Calculated values of the minimum direct gaps for 12 crystals of three elements are summarized below. The calculations used PBE as implemented in ABINIT 10.8.3. All structures used here were relaxed beforehand with r2SCAN. Unlike the other columns, the mean atomic mass is fixed by the formula and was not calculated.

```
crystal	mean atomic mass (u)	minimum direct gap (eV)
Pb3SeS2 (I4/mmm)	127.4	0.392
CsGeI3 (cubic perovskite)	117.2	0.559
TaRhO4 (I4_1md)	58.0	0.933
K4ZnSb2 (C222_1)	66.5	0.990
Mg2TeS (P4/mmm)	52.1	1.248
NaBiS2 (R-3m)	74.0	1.618
Sc2GaN3 (P-3m1)	33.6	1.995
ZrTiO4 (P-4m2)	33.8	2.447
Sr2ZrO4 (I4/mmm)	47.2	3.357
Zr3HfO8 (C2/m)	48.3	3.711
CaCN2 (R-3m)	20.0	4.354
BaSr2Cl6 (P-6)	58.4	4.603
```

In general, the mean atomic mass is lower where the minimum direct gap is larger, with some exceptions. An example that departs from the trend is BaSr2Cl6. Its minimum direct gap of 4.603 eV lies above the 1.995 eV of Sc2GaN3, yet its mean atomic mass is higher: 58.4 u against 33.6 u. Taking only the 3 crystals that contain sulfur, the mean minimum direct gap comes to 1.086 eV. Over all other entries it is 2.550 eV.